Each row gives energy above the bulk, mean nearest-neighbour distance and layer spacing for one of 6 sheets that contain tellurium. The values come from PET-OMAD-S+D3(BJ) calculations in UPET 0.3.1.

```json
[
  {"crystal": "Bi2Te3", "form": "3 layers", "energy above the bulk (J/m²)": 0.709, "mean nearest-neighbour distance (Å)": 3.06, "layer spacing (Å)": 9.92},
  {"crystal": "Bi3SbTe6", "form": "2 layers", "energy above the bulk (J/m²)": 0.740, "mean nearest-neighbour distance (Å)": 3.03, "layer spacing (Å)": 9.88},
  {"crystal": "BiSbTe3", "form": "3 layers", "energy above the bulk (J/m²)": 0.765, "mean nearest-neighbour distance (Å)": 3.02, "layer spacing (Å)": 9.83},
  {"crystal": "ScSbTeSe2", "form": "3 layers", "energy above the bulk (J/m²)": 1.012, "mean nearest-neighbour distance (Å)": 2.76, "layer spacing (Å)": 9.44},
  {"crystal": "WTeS", "form": "5 layers", "energy above the bulk (J/m²)": 0.959, "mean nearest-neighbour distance (Å)": 2.50, "layer spacing (Å)": 6.32},
  {"crystal": "W2MoTeS5", "form": "2 layers", "energy above the bulk (J/m²)": 0.901, "mean nearest-neighbour distance (Å)": 2.42, "layer spacing (Å)": 6.13}
]
```

A larger layer spacing tends to go with a lower energy above the bulk. This is a tendency, not a strict rule. Compare ScSbTeSe2 with W2MoTeS5. The layer spacing is 9.44 Å for ScSbTeSe2 and 6.13 Å for W2MoTeS5. The energy above the bulk is 1.012 J/m² for ScSbTeSe2 and 0.901 J/m² for W2MoTeS5, so ScSbTeSe2 has the higher energy above the bulk despite its larger layer spacing. The energy above the bulk ranges from 0.709 J/m² for Bi2Te3 to 1.012 J/m² for ScSbTeSe2.